Films with (100) faces: surface energy and mean nearest-neighbour distance

Here 6 films with (100) faces are compared by their surface energy and mean nearest-neighbour distance, each value calculated with PET-MAD-S 1.6 as implemented in UPET.

| crystal | crystal structure | film | surface energy (J/m²) | mean nearest-neighbour distance (Å) |
|---|---|---|---|---|
| GaSb(100) | I-4m2 | 11.1 Å | 0.352 | 2.863 |
| AlGa2Sb3(100) | Imm2 | 8.7 Å | 0.603 | 2.648 |
| Al2SbAs(100) | P-4m2 | 19.1 Å | 0.706 | 2.536 |
| Zn4CdSe5(100) | I-4m2 | 6.2 Å | 0.453 | 2.432 |
| Nb2RuWN3(100) | Imm2 | 6.3 Å | 1.809 | 2.087 |
| Ti2CN(100) | Pmmn | 4.5 Å | 3.777 | 2.076 |

Surface energy and mean nearest-neighbour distance tend to move in opposite directions here, a higher surface energy mostly coming with a smaller mean nearest-neighbour distance. Against the tendency, AlGa2Sb3(100) combines a higher surface energy than Zn4CdSe5(100) (0.603 J/m² against 0.453 J/m²) with a mean nearest-neighbour distance that is larger (2.648 Å against 2.432 Å). Reading down the column, GaSb(100) has the largest mean nearest-neighbour distance, 2.863 Å, and Ti2CN(100) the smallest, 2.076 Å.